Calculated maximum gap near the Fermi level and distance to the site's neighbours of point defects in crystals that contain tungsten

Below are 16 point defects in crystals that contain tungsten with their maximum gap near the Fermi level and distance to the site's neighbours, as calculated in VASP with PBE.

| crystal | crystal structure | defect | max. gap near the Fermi level (eV) | mean distance to neighbours (Å) |
|---|---|---|---|---|
| W3MoO12 | P4mm | Ta-doped, cell of 32 atoms | 0.2 | 1.94 |
| WSBr | F-43m | 12.5% Te | 0.6 | 2.82 |
| NiWO4 | P2/c | Cr-doped, cell of 24 atoms | 0.6 | 2.00 |
| WO3 | Cmcm | 4.17% F | 0.7 | 2.08 |
| WTeS | – | 8.33% Sb, sheet | 1.1 | 2.79 |
| W2MoSeS5 | – | Bi-doped, sheet, cell of 27 atoms | 1.3 | 2.90 |
| Li2HfWO6 | R3 | Ni-doped, cell of 40 atoms | 1.3 | 2.08 |
| WMoPb2O8 | I-4 | In-doped, cell of 24 atoms | 1.4 | 2.63 |
| WMoO6 | Amm2 | Nb-doped, cell of 32 atoms | 1.4 | 1.90 |
| WSeS | – | Cl-doped, sheet, cell of 36 atoms | 1.5 | 2.53 |
| WS2 | – | 7.14% As, sheet | 1.6 | 2.58 |
| ZnCdW2O8 | P2 | 6.25% N | 1.8 | 2.20 |
| Li2TiWO6 | R3 | V-doped, cell of 40 atoms | 2.6 | 1.93 |
| ZnWO4 | P2/c | Nb-doped, cell of 24 atoms | 2.9 | 2.03 |
| MgZnW2O8 | P2 | Ta-doped, cell of 24 atoms | 3.1 | 2.02 |
| BaWO4 | I4_1/a | Pb-doped, cell of 24 atoms | 4.2 | 2.73 |

The maximum gap near the Fermi level and the distance to the site's neighbours show no obvious trend against each other in this set. Crystals that contain zinc (3 of them) have a mean maximum gap near the Fermi level of 2.6 eV, compared with 1.4 eV for the others. The largest maximum gap near the Fermi level in the table belongs to Pb-doped BaWO4 (4.2 eV), the smallest maximum gap near the Fermi level to Ta-doped W3MoO12 (0.2 eV).